The following table contains calculated values: the density of states near the Fermi level, outward shift of the neighbours, maximum shift of a host atom and defect formation energy of 9 point defects in crystals that contain silicon, obtained with PBEsol in the unnamed plane-wave code.

```
crystal     crystal structure                                                                  defect  DOS within 0.4 eV of the Fermi level (states/eV per atom)  mean outward shift of neighbours (Å)  max. shift of a host atom (Å)  defect formation energy (eV)
VCoNiSi3                  R3m              Si-on-Co antisite (next to 7 Si and 1 V), cell of 36 atoms                                                        0.5                                 0.127                          0.185                         2.525
CoNiSi4                  R-3m                                     Si-on-Ni antisite, cell of 24 atoms                                                        0.3                                 0.094                          0.097                         3.128
TiCo2NiSi5               Imm2              Si vacancy (next to 3 Co, 1 Ni and 6 Si), cell of 35 atoms                                                        0.4                                -0.015                          0.166                         2.681
W2MoSi4Ge2                 Cm  Mo-on-Ge antisite (next to 3 Ge, 3 Mo, 2 Si and 2 W), cell of 27 atoms                                                        0.3                                -0.006                          0.071                         2.583
Si2Ge3Sn                 P3m1                                            Sn vacancy, cell of 23 atoms                                                        0.3                                -0.417                          0.621                         1.750
NiRuSi                     Pm                              Si vacancy (site 2 of 4), cell of 23 atoms                                                        0.8                                -0.032                          0.152                         2.976
TiPtSi2                    Pm                    Pt vacancy (next to 4 Pt and 6 Si), cell of 31 atoms                                                        0.6                                -0.073                          0.201                         2.204
AlSi2O6                  C222                                            Al vacancy, cell of 35 atoms                                                        0.7                                -0.117                          0.147                        14.800
Si9GeC2                    Cm                               C vacancy (site 1 of 2), cell of 23 atoms                                                        0.2                                -0.246                          1.785                         0.135
```

- The C vacancy in Si9GeC2 shows the largest maximum shift of a host atom in the table (1.785 Å), while the smallest belongs to the Mo-on-Ge antisite in W2MoSi4Ge2 (0.071 Å).
- On the whole, the crystals with the higher defect formation energy are those with the smaller maximum shift of a host atom.
- An exception is the Si vacancy in NiRuSi. Its defect formation energy of 2.976 eV exceeds the 2.583 eV of the Mo-on-Ge antisite in W2MoSi4Ge2, but its maximum shift of a host atom, 0.152 Å, is larger than that of the Mo-on-Ge antisite in W2MoSi4Ge2, 0.071 Å.

All defects considered are neutral. Their energies are given for atoms exchanged with the pure elements.